Bulk modulus and minimum optical phonon frequency in crystals that contain scandium

The table below lists the bulk modulus and minimum optical phonon frequency of 8 crystals that contain scandium, all calculated with SevenNet-0 in SevenNet.

```
crystal,bulk modulus (GPa),min. optical phonon at Γ (cm⁻¹)
Sc6AlInN8 (C2/m),204.7,-136.85
YScGaN3 (Imm2),187.7,39.18
ScInN2 (C2/m),171.9,119.72
ScGa2InO6 (P-3m1),168.2,91.15
Lu2ScAlO6 (R3),159.6,124.95
ScAlGa2O6 (Cm),155.1,103.32
MgSc4ZnO8 (F-43m),140.3,118.25
Sc4N3F3 (C2),116.2,128.82
```

On the whole, the minimum optical phonon frequency and the bulk modulus move in opposite directions: where the minimum optical phonon frequency is higher, the bulk modulus is usually lower. One exception is ScInN2. Its minimum optical phonon frequency of 119.72 cm⁻¹ is higher than the 103.32 cm⁻¹ of ScAlGa2O6, but its bulk modulus, at 171.9 GPa, is higher than that of ScAlGa2O6, at 155.1 GPa. In the table of phonon frequencies, a negative number marks an imaginary frequency. Such a value means that the structure is not stable in the form shown.